## Crystals of three elements compared by mean nearest-neighbour distances

For 6 crystals of three elements, the mean nearest-neighbour distances were calculated with rev-vdW-DF2, using VASP, and the results are collected in the following table. Unlike the other quantities, the mean atomic mass is not calculated but derived from the chemical formula.

```
crystal      structure  mean atomic mass (u)  mean nearest-neighbour distance (Å)
InB7N8            Cmm2                  18.9                                 1.49
Pt5Se3S7          P3m1                  95.8                                 2.44
SiGe2Pb          P-4m2                  95.1                                 2.54
GeBiTe3            R-3                 132.9                                 2.70
InNiSb    half-Heusler                  98.4                                 2.71
Zr2Te5S             Pm                 106.6                                 2.78
```

Crystals with a higher mean atomic mass tend, on the whole, to have a larger mean nearest-neighbour distance as well. Pt5Se3S7 departs from this tendency. Its mean atomic mass is higher than that of SiGe2Pb (95.8 u against 95.1 u), yet its mean nearest-neighbour distance is smaller (2.44 Å against 2.54 Å). At the extremes of the table are Zr2Te5S, whose mean nearest-neighbour distance of 2.78 Å is the largest mean nearest-neighbour distance listed, and InB7N8, whose mean nearest-neighbour distance of 1.49 Å is the smallest mean nearest-neighbour distance.